Table of calculated band gaps: crystals of space group P3m1 that contain nitrogen

The values in this table come from G0W0@HSE06 calculations in VASP 6.6.1 and cover the band gaps of 8 crystals of space group P3m1 that contain nitrogen. The crystal structures come from a prior relaxation with PBEsol. We take the mean atomic mass from the formula, not from the calculations.

| crystal | band gap (eV) | mean atomic mass (u) |
|---|---|---|
| YAl2InN4 | 2.7 | 39.21 |
| InBN2 | 2.1 | 38.41 |
| Al2GaInN4 | 2.8 | 36.82 |
| ScAl2InN4 | 3.0 | 33.72 |
| Al2InBN4 | 2.6 | 29.45 |
| GaBN2 | 5.3 | 27.14 |
| ScBN2 | 3.3 | 20.95 |
| AlBN2 | 6.1 | 16.45 |

- The largest band gap belongs to AlBN2 (6.1 eV), the smallest to InBN2 (2.1 eV).
- In general, the band gap falls as the mean atomic mass rises, although not in every case.
- Counter to this tendency, the band gap of Al2GaInN4 (2.8 eV) is larger than that of Al2InBN4 (2.6 eV), even though the mean atomic mass of Al2GaInN4 is higher (36.82 u vs 29.45 u).
- The 5 crystals that contain indium have a mean band gap of 2.6 eV, the others a mean of 4.9 eV.
- With only one element exchanged down its group, the band gap drops step by step: AlBN2 6.1 eV, GaBN2 5.3 eV, InBN2 2.1 eV.